**Density, bulk modulus, mean nearest-neighbour distance and formation energy computed for crystals of space group Pm-3m that contain selenium**

For 6 crystals of space group Pm-3m that contain selenium, density, bulk modulus, mean nearest-neighbour distance and formation energy were calculated with PBEsol using VASP 6.6.1. The results are given below.

```
crystal  density (g/cm³)  bulk modulus (GPa)  mean nearest-neighbour distance (Å)  formation energy (eV/atom)
Ba4Se3O              5.2                43.6                                 3.19                     -2.0140
Te5Se3               6.6                65.5                                 3.02                      0.0495
Sr4Se3O              4.6                49.7                                 3.01                     -2.0381
Te3Se5               6.4                70.9                                 2.93                      0.0651
Ca4Se3O              3.7                57.5                                 2.84                     -2.0416
Ca3SeC               3.0                49.6                                 2.65                     -0.5763
```

On the whole, density follows mean nearest-neighbour distance. Entries with a larger mean nearest-neighbour distance mostly show a higher density. Ba4Se3O and Te5Se3 deviate from this tendency. Ba4Se3O has the larger mean nearest-neighbour distance of the two (3.19 Å against 3.02 Å), yet its density is lower than that of Te5Se3 (5.2 g/cm³ against 6.6 g/cm³). For Ca4Se3O 2.84 Å, Sr4Se3O 3.01 Å, Ba4Se3O 3.19 Å, which differ only in one element taken from successive periods of the same group, each step down the group raises the mean nearest-neighbour distance.